# Point defects in crystals that contain selenium: maximum shift of a host atom, outward shift of the neighbours, density of states near the Fermi level and defect formation energy

This section treats 12 point defects in crystals that contain selenium. The table gives their maximum shift of a host atom, outward shift of the neighbours, density of states near the Fermi level and defect formation energy, each computed with PBE+D3(BJ) in VASP.

```
crystal,crystal structure,defect,max. shift of a host atom (Å),mean outward shift of neighbours (Å),DOS within 0.4 eV of the Fermi level (states/eV per atom),defect formation energy (eV)
Hf2TeSe2S,P3m1,"S-on-Te antisite, cell of 24 atoms",0.098,-0.094,0.4,-1.244
Ta2Se3S,P3m1,"S-on-Se antisite (site 3 of 3), cell of 24 atoms",0.034,-0.031,0.5,-0.548
TaWSe2S2,P3m1,"S-on-Se antisite (next to 3 W), cell of 24 atoms",0.025,-0.025,0.3,-0.510
PtSnSe4,P-3m1,"Sn-on-Se antisite (next to 3 Sn), cell of 24 atoms",0.089,0.027,0.3,0.993
PtSnSe3S,P3m1,"Sn-on-S antisite, cell of 24 atoms",0.101,0.037,0.3,1.315
NbWSe2S2,P3m1,"S-on-W antisite, cell of 24 atoms",0.177,0.087,0.5,5.212
Pt3Se5S,P3m1,"S-on-Pt antisite (site 1 of 3), cell of 36 atoms",0.144,0.097,0.3,1.952
PtSe2,CdI2 type,"Se-on-Pt antisite, −1.5% biaxial strain in the (0001) plane, cell of 27 atoms",0.120,0.118,0.3,2.071
Pt3Se4S2,C2/m,"S-on-Pt antisite (site 2 of 2), cell of 27 atoms",0.232,0.142,0.2,1.644
NbSe2,P6_3/mmc,"Se vacancy (site 2 of 2), cell of 35 atoms",0.522,0.250,0.6,1.543
TiSn2Se6,R-3,"Se vacancy, cell of 35 atoms",0.410,0.310,0.4,0.697
V2Te3Se,P3m1,"Te vacancy (site 3 of 3), cell of 23 atoms",1.952,0.330,0.6,1.636
```

The outward shift of the neighbours spans a range from −0.094 Å for the S-on-Te antisite in Hf2TeSe2S to 0.330 Å for the Te vacancy in V2Te3Se. Crystals with a larger maximum shift of a host atom mostly have a larger outward shift of the neighbours as well. The S-on-Te antisite in Hf2TeSe2S and the S-on-Se antisite in TaWSe2S2 depart from the trend. With a maximum shift of a host atom of 0.098 Å, the S-on-Te antisite in Hf2TeSe2S exceeds the S-on-Se antisite in TaWSe2S2 (0.025 Å), yet the outward shift of the neighbours of the S-on-Te antisite in Hf2TeSe2S, −0.094 Å, is smaller than that of the S-on-Se antisite in TaWSe2S2, −0.025 Å. The 7 crystals that contain sulfur have a mean outward shift of the neighbours of 0.030 Å, the others one of 0.207 Å. All defects here carry no charge. Their energies assume that atoms are exchanged with the pure elements.